## Results for crystals of space group R3m: mean nearest-neighbour distance and elastic constant C33

For 11 crystals of space group R3m, the mean nearest-neighbour distance and elastic constant C33 were calculated with GFN1-xTB in tblite 0.8.0. The results are given in the following table. Unlike the other columns, the mean atomic mass derives from the chemical formula alone.

```
crystal      mean atomic mass (u)  mean nearest-neighbour distance (Å)  C33 (GPa)
B4AsP3                      26.39                               1.9866      369.9
Al4AsP2N                    32.35                               2.2508      131.8
B4SbAsP2                    37.73                               2.0127      337.7
Al7As3P4                    38.40                               2.3872      129.6
B5SbAs2P2                   38.76                               2.0177      343.2
Al4SbAsP2                   45.82                               2.3926      127.8
Al3Ga2As3P2                 50.71                               2.4119      124.3
AlGa3SbP3                   56.35                               2.4437      118.9
Ge3C                        57.48                               2.1747      197.4
Ga4SbAsP2                   67.19                               2.4701      120.0
GeSn9                      114.10                               2.7537       88.6
```

The elastic constant C33 tends to decrease as the mean nearest-neighbour distance increases. Crystals whose mean nearest-neighbour distance is larger mostly show a lower elastic constant C33. The tendency is not followed by B5SbAs2P2 and B4SbAsP2. Here B5SbAs2P2 has the larger mean nearest-neighbour distance, 2.0177 Å compared with 2.0127 Å, while its elastic constant C33 of 343.2 GPa is higher than the value of 337.7 GPa for B4SbAsP2. Substituting one element by its heavier group neighbours lowers the elastic constant C33 step by step (B4SbAsP2 337.7 GPa, Al4SbAsP2 127.8 GPa, Ga4SbAsP2 120.0 GPa). The calculations say nothing about whether these crystals can be made, and some of them have so far existed only on paper.